Computed density, elastic constant C33 and elastic constant C12 for a set of crystals of space group P-6m2

For 13 crystals of space group P-6m2, we report the density, elastic constant C33 and elastic constant C12 as obtained from calculations with SevenNet-0, run in SevenNet 0.13.0.

```
crystal,density (g/cm³),C33 (GPa),C12 (GPa)
Sc4ZnPb,5.54,97,81.5
Sc4CdPb,5.85,93,68.7
MgIn2SnO6,5.94,194,150.7
Sc4HgPb,6.93,108,77.2
Mn2BiSb,8.38,95,40.5
InCo4P,8.71,322,290.7
Zn5Co3Ru2,8.76,116,147.9
Co4NiGe,9.00,411,177.7
Co4GeAs,9.10,273,344.5
Co3Ni5Ru2,9.61,338,217.3
ZrWC2,10.44,607,168.4
Co6WMo,11.35,380,245.1
VW2N3,12.80,756,264.0
```

Looking at the density and the elastic constant C33 side by side, the two tend to increase together: a higher density mostly comes with a higher elastic constant C33. One departure from this trend is Mn2BiSb: its density of 8.38 g/cm³ is higher than that of MgIn2SnO6 (5.94 g/cm³), yet its elastic constant C33, 95 GPa, is lower than the 194 GPa of MgIn2SnO6. In addition, the data set shows Co3Ni5Ru2 with a higher density than Co4NiGe (9.61 g/cm³ and 9.00 g/cm³, respectively), and Co3Ni5Ru2 still ends up with a lower elastic constant C33, 338 GPa as opposed to 411 GPa. In the series Sc4ZnPb 97 GPa, Sc4CdPb 93 GPa, Sc4HgPb 108 GPa, where only one element changes as it moves down its group, the elastic constant C33 does not change in one direction throughout.